I've put the maximum atomic spin moment and maximum gap near the Fermi level of 12 point defects in crystals that contain potassium into the table below. The figures come from PBE calculations run in GPAW 26.7.0.

| crystal | crystal structure | defect | max. spin moment of an atom (μB) | max. gap near the Fermi level (eV) |
|---|---|---|---|---|
| K3SbSe4 | R3c | Si-doped, cell of 32 atoms | 0.135 | 1.25 |
| KNbO3 | R3m | Ti-doped, cell of 35 atoms | 0.057 | 2.29 |
| KLaTi2O6 | Amm2 | P-doped, cell of 30 atoms | 0.295 | 0.50 |
| K3BrCl2 | P-3m1 | Br vacancy, cell of 35 atoms | 0.007 | 3.70 |
| K2PdCl6 | Fm-3m | 4.17% S | 0.454 | 0.53 |
| K2HCl | R-3m | K vacancy, cell of 27 atoms | 0.051 | 3.86 |
| K4Br3Cl | Pm-3m | Se-doped, cell of 32 atoms | 0.349 | 3.24 |
| KCl | rock salt | Cl vacancy, cell of 31 atoms | 0.007 | 4.11 |
| K2NaCl3 | P-3m1 | Pb-doped, cell of 24 atoms | 0.192 | 3.45 |
| KAuF4 | I4/mcm | F vacancy, cell of 23 atoms | 0.511 | 1.88 |
| K2MnTe2 | Ibam | 25% Sb | 3.916 | 0.30 |
| K4NaCl5 | R-3m | Se-doped, cell of 30 atoms | 0.352 | 3.51 |

Broadly, the larger the maximum gap near the Fermi level, the smaller the maximum atomic spin moment, though the rule is not strict. Take Se-doped K4NaCl5 and Si-doped K3SbSe4, which do not fit: the maximum gap near the Fermi level of Se-doped K4NaCl5 is larger (3.51 eV, against 1.25 eV for Si-doped K3SbSe4), whilst its maximum atomic spin moment is larger (0.352 μB, against 0.135 μB).

The F vacancy in KAuF4 is another exception: its maximum gap near the Fermi level is larger than that of P-doped KLaTi2O6 (1.88 eV against 0.50 eV), yet its maximum atomic spin moment is larger (0.511 μB against 0.295 μB). Of all the crystals here, the Cl vacancy in KCl has the largest maximum gap near the Fermi level (4.11 eV) and K2MnTe2 with 25% Sb the smallest (0.30 eV). The mean maximum gap near the Fermi level is 3.20 eV for the 7 crystals that contain chlorine and 1.24 eV for all the others.